# Crystals of space group P-4m2: density, elastic constant C11, volume per atom and band gap

For 14 crystals of space group P-4m2, the density, elastic constant C11, volume per atom and band gap were calculated at the r2SCAN+rVV10 level using the unnamed plane-wave code. The results are collected in the following table.

| crystal | density (g/cm³) | C11 (GPa) | volume per atom (Å³) | band gap (eV) |
|---|---|---|---|---|
| CdCoSe2 | 5.818 | 64.1 | 23.49 | 0.45 |
| Ge3Pb | 6.596 | 101.2 | 26.75 | 0.00 |
| GaAlSb2 | 4.898 | 107.1 | 28.83 | 0.74 |
| GaCuSe2 | 5.623 | 123.8 | 21.50 | 0.26 |
| Ge3Sn | 5.484 | 124.7 | 25.48 | 0.00 |
| SiPbS4 | 4.222 | 128.2 | 23.83 | 0.90 |
| TiSiS4 | 2.554 | 129.2 | 22.12 | 0.96 |
| SiSnS4 | 3.270 | 142.9 | 23.28 | 1.68 |
| GaAlAs2 | 4.524 | 146.6 | 22.62 | 1.47 |
| SiGe3 | 4.673 | 168.3 | 21.85 | 0.57 |
| SiGeS4 | 2.945 | 173.3 | 21.52 | 1.74 |
| GaAlP2 | 3.247 | 173.4 | 20.28 | 1.83 |
| Li2MnCoP2 | 3.993 | 191.1 | 13.15 | 0.00 |
| GaAlN2 | 4.777 | 409.0 | 10.84 | 3.37 |

Crystals with a higher elastic constant C11 tend to have a smaller volume per atom. Compare SiSnS4 and GaCuSe2: the elastic constant C11 is 142.9 GPa for SiSnS4 and 123.8 GPa for GaCuSe2, so SiSnS4 has the higher elastic constant C11. Its volume per atom, however, is larger: 23.28 Å³ against 21.50 Å³. The highest elastic constant C11 in the table belongs to GaAlN2, with 409.0 GPa. The lowest belongs to CdCoSe2, with 64.1 GPa.